SevenNet 0.13.0 calculations with SevenNet-0 gave the density, volume per atom and formation energy of the 9 crystals that contain platinum set out in the table. Mean atomic masses are worked out from the formulae alone and are not part of the computed results.

\begin{tabular}{lrrrrr}
\hline
crystal & structure & density (g/cm³) & mean atomic mass (u) & volume per atom (Å³) & formation energy (eV/atom) \\
\hline
LaPt2 & cubic Laves & 14.454 & 176 & 20.260 & -1.09 \\
HfPtSn & half-Heusler & 11.689 & 164 & 23.311 & -0.26 \\
FePt3 & C2/m & 18.284 & 160 & 14.556 & -0.09 \\
PdPt5SiGe2 & Amm2 & 14.876 & 139 & 15.568 & -0.51 \\
Zn3Pt3Sn2 & Pm & 11.138 & 127 & 18.987 & -0.44 \\
LaPtSi & I4\_1md & 8.952 & 121 & 22.388 & -1.18 \\
MnFe2Ni2Pt3 & Cmmm & 14.018 & 109 & 12.871 & -0.12 \\
Fe2NiPt & Cmmm & 12.064 & 91 & 12.576 & -0.09 \\
Mn2Co3Pt & Cmmm & 10.986 & 80 & 12.136 & -0.01 \\
\hline
\end{tabular}

There is a general tendency in the table for a higher formation energy to go with a smaller volume per atom, although it does not hold for every pair. HfPtSn goes against this: its formation energy is higher than that of LaPt2 (-0.26 eV/atom against -1.09 eV/atom), yet its volume per atom is larger (23.311 Å³ against 20.260 Å³). For volume per atom, the extremes are HfPtSn at 23.311 Å³ and Mn2Co3Pt at 12.136 Å³, the former being the largest and the latter the smallest in the set. Taking only the 3 crystals that contain iron gives a mean volume per atom of 13.334 Å³. The rest of the table gives 18.775 Å³.